# Electron affinity and mean nearest-neighbour distance computed for a set of films with (11-20) faces

For this entry we calculated the electron affinity and mean nearest-neighbour distance of 12 films with (11-20) faces, using PBE as implemented in GPAW 26.7.0.

```
crystal	crystal structure	film	electron affinity (eV)	mean nearest-neighbour distance (Å)
RbClO3(11-20)	R3m	12.1 Å	1.1	1.812
CrAuO2(11-20)	R-3m	7.6 Å	4.3	1.986
TaGaC2(11-20)	R3m	8.6 Å	3.7	2.005
ZnSnN2(11-20)	R3m	10.2 Å	4.9	2.016
YAgF4(11-20)	R-3m	4.0 Å	3.8	2.203
GaCuSeS(11-20)	P3m1	7.9 Å	4.5	2.346
ZnHg2SeS2(11-20)	P3m1	6.2 Å	4.5	2.448
Ga2InAs3(11-20)	P3m1	8.4 Å	4.0	2.510
Cd2SeS(11-20)	R3m	8.6 Å	4.4	2.538
GaInSbAs(11-20)	R3m	8.8 Å	4.0	2.578
CaZn2As2(11-20)	P-3m1	8.4 Å	3.3	2.591
MgCd2Te3(11-20)	P3m1	9.3 Å	3.8	2.788
```

Do not look for a trend between the electron affinity and the mean nearest-neighbour distance here, because the table does not show one. Of all the entries, MgCd2Te3(11-20) has the largest mean nearest-neighbour distance, at 2.788 Å, and RbClO3(11-20) has the smallest, at 1.812 Å.